For 21 crystals of the CsCl type, the maximum zone-centre phonon frequency without LO shift, lattice parameter a and density were computed at the PET-OMat-S level with UPET 0.3.1. The table gives the results.

```
crystal  max. phonon at Γ, no LO shift (cm⁻¹)   a (Å)  density (g/cm³)
YBi                                     91.78  3.8934            8.381
ThSn                                   110.50  3.8790            9.979
EuCu                                   113.74  3.6377            7.434
HfIn                                   141.56  3.5315           11.058
ScCd                                   165.92  3.5453            5.864
ZrOs                                   171.06  3.2843           13.192
CoRh                                   185.45  2.9662           10.297
CoOs                                   196.98  2.9293           16.460
ZrTi                                   197.41  3.4198            5.775
VFe                                    203.47  2.8776            7.441
TiIn                                   206.17  3.3810            6.990
NiPd                                   209.05  2.9751           10.412
TiNb                                   210.04  3.2726            6.670
TiZn                                   225.06  3.1460            6.039
TiMo                                   242.96  3.1603            7.566
AlCu                                   246.42  2.9760            5.704
MgMn                                   267.95  3.2380            3.876
AlIr                                   278.89  3.0143           13.290
FeSi                                   314.58  2.7551            6.664
CoB                                    331.91  2.4811            7.582
MnAl                                   342.36  2.9364            5.373
```

Of all entries, YBi has the largest lattice parameter a, 3.8934 Å, and CoB the smallest, 2.4811 Å. In most pairs of crystals, the one with the larger lattice parameter a has the lower maximum zone-centre phonon frequency without LO shift.

An exception appears between MgMn (lattice parameter a 3.2380 Å, maximum zone-centre phonon frequency without LO shift 267.95 cm⁻¹) and CoOs (lattice parameter a 2.9293 Å, maximum zone-centre phonon frequency without LO shift 196.98 cm⁻¹). The lattice parameter a is larger for MgMn, but its maximum zone-centre phonon frequency without LO shift is higher. Another exception appears for TiNb and CoRh. The lattice parameter a of TiNb is larger (3.2726 Å against 2.9662 Å), while its maximum zone-centre phonon frequency without LO shift of 210.04 cm⁻¹ is higher than the 185.45 cm⁻¹ of CoRh. The lattice parameter a barely separates CoOs (2.9293 Å) from MnAl (2.9364 Å), while the maximum zone-centre phonon frequency without LO shift does: 196.98 cm⁻¹ against 342.36 cm⁻¹. The mean lattice parameter a is 2.7922 Å for the 3 crystals that contain cobalt and 3.2735 Å for the remaining ones.